Calculated surface energy, mean nearest-neighbour distance and ionisation energy for films that contain germanium

For 18 films that contain germanium, the table gives the surface energy, mean nearest-neighbour distance and ionisation energy as calculated in GPAW 26.7.0 at the PBEsol level.

```json
[
  {"crystal": "SiGeO4(100)", "crystal structure": "P-42_1m", "film": "6.5 Å", "surface energy (J/m²)": 1.17, "mean nearest-neighbour distance (Å)": 1.772, "ionisation energy (eV)": 8.547},
  {"crystal": "GeO2(100)", "crystal structure": "rutile", "film": "8.9 Å", "surface energy (J/m²)": 1.10, "mean nearest-neighbour distance (Å)": 1.863, "ionisation energy (eV)": 8.397},
  {"crystal": "TiGe2O6(001)", "crystal structure": "C2", "film": "5.8 Å", "surface energy (J/m²)": 1.47, "mean nearest-neighbour distance (Å)": 1.744, "ionisation energy (eV)": 7.292},
  {"crystal": "Al4GeO8(001)", "crystal structure": "C2/m", "film": "15.1 Å", "surface energy (J/m²)": 1.65, "mean nearest-neighbour distance (Å)": 1.797, "ionisation energy (eV)": 6.674},
  {"crystal": "GeS2(110)", "crystal structure": "I-42d", "film": "9.8 Å", "surface energy (J/m²)": 0.60, "mean nearest-neighbour distance (Å)": 2.179, "ionisation energy (eV)": 6.625},
  {"crystal": "BeGeAs2(11-20)", "crystal structure": "P3m1", "film": "3.8 Å", "surface energy (J/m²)": 0.64, "mean nearest-neighbour distance (Å)": 2.229, "ionisation energy (eV)": 5.600},
  {"crystal": "ZnGeP2(110)", "crystal structure": "I-42d", "film": "5.8 Å", "surface energy (J/m²)": 0.91, "mean nearest-neighbour distance (Å)": 2.300, "ionisation energy (eV)": 5.396},
  {"crystal": "ZnGeN2(11-20)", "crystal structure": "R3m", "film": "9.5 Å", "surface energy (J/m²)": 1.32, "mean nearest-neighbour distance (Å)": 1.858, "ionisation energy (eV)": 5.391},
  {"crystal": "Si2Ge2SnC(100)", "crystal structure": "Imm2", "film": "3.6 Å", "surface energy (J/m²)": 0.73, "mean nearest-neighbour distance (Å)": 2.135, "ionisation energy (eV)": 4.773},
  {"crystal": "Si3Ge2C3(110)", "crystal structure": "Fmm2", "film": "9.5 Å", "surface energy (J/m²)": 1.74, "mean nearest-neighbour distance (Å)": 1.948, "ionisation energy (eV)": 4.767},
  {"crystal": "ZrGeTe4(110)", "crystal structure": "Cmc2_1", "film": "11.5 Å", "surface energy (J/m²)": 0.64, "mean nearest-neighbour distance (Å)": 2.719, "ionisation energy (eV)": 4.757},
  {"crystal": "GeSnSeS(11-20)", "crystal structure": "R3m", "film": "8.0 Å", "surface energy (J/m²)": 0.28, "mean nearest-neighbour distance (Å)": 2.527, "ionisation energy (eV)": 4.729},
  {"crystal": "Si3GeC2(110)", "crystal structure": "C222_1", "film": "9.1 Å", "surface energy (J/m²)": 1.37, "mean nearest-neighbour distance (Å)": 2.006, "ionisation energy (eV)": 4.684},
  {"crystal": "Ge3SnTe4(010)", "crystal structure": "Cm", "film": "10.6 Å", "surface energy (J/m²)": 0.39, "mean nearest-neighbour distance (Å)": 2.760, "ionisation energy (eV)": 4.622},
  {"crystal": "Ge7C(11-20)", "crystal structure": "P3m1", "film": "7.6 Å", "surface energy (J/m²)": 0.59, "mean nearest-neighbour distance (Å)": 2.264, "ionisation energy (eV)": 4.556},
  {"crystal": "MgGeN2(11-20)", "crystal structure": "R-3m", "film": "7.4 Å", "surface energy (J/m²)": 2.29, "mean nearest-neighbour distance (Å)": 2.000, "ionisation energy (eV)": 4.322},
  {"crystal": "GeTe(10-10)", "crystal structure": "NiAs type", "film": "7.4 Å", "surface energy (J/m²)": 0.30, "mean nearest-neighbour distance (Å)": 2.780, "ionisation energy (eV)": 4.253},
  {"crystal": "Mg2Ge(111)", "crystal structure": "antifluorite", "film": "14.7 Å", "surface energy (J/m²)": 0.64, "mean nearest-neighbour distance (Å)": 2.729, "ionisation energy (eV)": 3.294}
]
```

The ionisation energy ranges from 3.294 eV for Mg2Ge(111) to 8.547 eV for SiGeO4(100). There is a tendency for the ionisation energy to be lower when the mean nearest-neighbour distance is larger. ZnGeP2(110) and MgGeN2(11-20) go against this tendency. ZnGeP2(110) has the larger mean nearest-neighbour distance (2.300 Å against 2.000 Å), yet its ionisation energy is higher: 5.396 eV against 4.322 eV.